**Calculated volume per atom, lattice parameter c and lattice parameter b, crystals of space group Aem2**

The table below lists the volume per atom, lattice parameter c and lattice parameter b of 7 crystals of space group Aem2, all calculated with r2SCAN+rVV10 in VASP.

```
crystal  volume per atom (Å³)   c (Å)   b (Å)
GaBSb2                  21.35  6.4469  5.3838
AlBN2                   10.09  4.7119  5.9231
InBN2                   11.22  4.8884  5.7552
GaBAs2                  22.17  6.3215  7.5106
ScBN2                    9.73  4.6686  5.0277
GaBN2                   10.65  4.7924  6.1164
GaBP2                   19.71  6.0466  7.2971
```

- The volume per atom was largest for GaBAs2 (22.17 Å³) and smallest for ScBN2 (9.73 Å³).
- A larger lattice parameter c tended to go with a larger volume per atom in this table.
- Against this tendency, the volume per atom of GaBSb2 (21.35 Å³) was smaller than that of GaBAs2 (22.17 Å³), even though GaBSb2 had the larger lattice parameter c (6.4469 Å against 6.3215 Å).
- The volume per atom increased steadily down the group: AlBN2 10.09 Å³, GaBN2 10.65 Å³, InBN2 11.22 Å³.
- The 4 crystals that contain nitrogen had a mean volume per atom of 10.42 Å³. The others had a mean of 21.08 Å³.